For this exercise I calculated the volume per atom, c/a ratio and shortest interatomic distance of 8 crystals of two elements with PBEsol, running the unnamed code, and collected the results in the table below.

| crystal | volume per atom (Å³) | c/a | shortest distance (Å) |
|---|---|---|---|
| HfO2 (P4_2/nmc) | 11.0 | 1.45 | 2.06 |
| SiO2 (P3_221) | 12.8 | 1.10 | 1.62 |
| CoPt (P4/mmm) | 12.9 | 1.38 | 2.62 |
| WSi2 (P6_222) | 13.3 | 1.44 | 2.56 |
| NbSi2 (P6_422) | 14.4 | 1.38 | 2.56 |
| NbRu (P4/mmm) | 15.5 | 1.12 | 2.73 |
| Mg2Si (P4/nmm) | 19.7 | 1.67 | 2.67 |
| Bi2Te3 (tetradymite) | 31.9 | 6.86 | 3.04 |

On the whole, shortest interatomic distance rises with volume per atom in this table, though not in every case. Compare NbSi2 with CoPt: with volume per atom values of 14.4 Å³ and 12.9 Å³, the volume per atom of NbSi2 is larger. Its shortest interatomic distance, however, is smaller, at 2.56 Å against 2.62 Å. With volume per atom values of 12.8 Å³ and 12.9 Å³, SiO2 and CoPt are hard to tell apart by volume per atom. Their shortest interatomic distance separates them clearly, 1.62 Å against 2.62 Å. The volume per atom ranges from 11.0 Å³ for HfO2 up to 31.9 Å³ for Bi2Te3.